Minimum optical phonon frequency, formation energy, band gap and mean nearest-neighbour distance of crystals of four elements

For each of 17 crystals of four elements the table gives minimum optical phonon frequency, formation energy, band gap and mean nearest-neighbour distance from r2SCAN calculations run in the unnamed plane-wave code.

```
crystal      structure  min. optical phonon at Γ (cm⁻¹)  formation energy (eV/atom)  band gap (eV)  mean nearest-neighbour distance (Å)
Hg4Te2SeS         P3m1                             14.3                     -0.1878            0.0                               2.6937
NiCuAgSn         F-43m                            129.5                      0.0531            0.0                               2.6851
Ti4PdPt3Ge4      P-43m                            106.8                     -0.9037            1.1                               2.5665
Ti2Pt2SiGe       P-4m2                            114.8                     -1.0224            1.1                               2.5499
ZnCu2PbSe4         I-4                             58.2                     -0.4138            0.0                               2.4520
AlGaSbP           P3m1                             71.7                     -0.3765            0.7                               2.4462
Ga3InAs2P2        P3m1                             43.2                     -0.4138            0.6                               2.4210
InBi2BrO4       P4/mmm                             34.4                     -1.4740            2.0                               2.3888
Cd3Br2Cl2F2       Fmmm                            -26.6                     -1.5205            2.9                               2.3781
Al3Ga2InP6          Pm                             64.3                     -0.5969            1.8                               2.3749
WMoSiC            P3m1                            168.5                     -0.0429            0.0                               2.2867
BaSn2PbO6         Amm2                            -26.0                     -2.0111            1.8                               2.1656
MgGeBiN           P3m1                             91.2                     -0.0781            0.0                               2.1515
Ca2ZrTiO6         I4/m                           -143.8                     -3.4708            3.4                               2.0632
La2AlInO6          R-3                             47.0                     -3.1648            4.9                               2.0347
AlGaTeO6       P-42_1m                            136.5                     -2.0246            2.5                               1.9117
Mg3ZnSi2O8        R-3m                            143.8                     -2.8123            4.6                               1.7782
```

In this table, a larger band gap usually comes with a lower formation energy. Not every pair fits. Although the band gap of Al3Ga2InP6 is larger than that of Ti2Pt2SiGe (1.8 eV, 1.1 eV), its formation energy, -0.5969 eV/atom, is higher than the -1.0224 eV/atom of Ti2Pt2SiGe. Mean band gap: 3.2 eV for the 6 crystals that contain oxygen, 0.7 eV for the remaining ones.

The table lists imaginary phonon frequencies as negative numbers. Any such value means the structure is unstable in this form.